CP2K was used with LDA to calculate band gaps. The calculations cover 15 crystals of 5 elements. The table below gives the results. Structure relaxation was done in a separate step with PBE. Unlike the other values, the mean atomic mass requires no calculation. The formula determines it.

\begin{tabular}{lrrr}
\hline
crystal & structure & band gap (eV) & mean atomic mass (u) \\
\hline
Mg4Ti2SiGeO12 & R3 & 3.2 & 24.28 \\
ScAlGaInO6 & R3 & 2.8 & 35.25 \\
ScAl2Ga2InN6 & Cm & 1.9 & 36.44 \\
Sc2AlGaIn2N6 & Cm & 1.6 & 41.69 \\
Sc2AlGaIn2N6 & Pm & 1.4 & 41.69 \\
Y2ScAl2In3N8 & Cmm2 & 0.2 & 45.83 \\
AlGa3In4PN7 & Pm & 0.0 & 51.53 \\
MgCr6Al2GaAs3 & P-6m2 & 0.0 & 52.67 \\
LaMgTlMoO6 & F-43m & 1.2 & 55.95 \\
AlGa3In4SbN7 & Pm & 0.0 & 57.20 \\
Al3In3Sb2AsP3 & P31m & 0.0 & 69.73 \\
K2SnPbICl5 & Pmmm & 0.9 & 70.83 \\
La4Sb2BrClF4 & Pmm2 & 0.0 & 82.54 \\
AlGaInBSb4 & Cm & 0.0 & 88.67 \\
Cs2SnPbICl5 & Pmmm & 1.0 & 89.59 \\
\hline
\end{tabular}

The mean band gap is 2.4 eV for the 3 crystals that contain oxygen and 0.6 eV for all others. Crystals with a larger band gap mostly have a lower mean atomic mass. Cs2SnPbICl5 and AlGa3In4PN7 are an example of an exception. Although the band gap of Cs2SnPbICl5 is larger, at 1.0 eV against 0.0 eV, its mean atomic mass is higher, at 89.59 u against 51.53 u.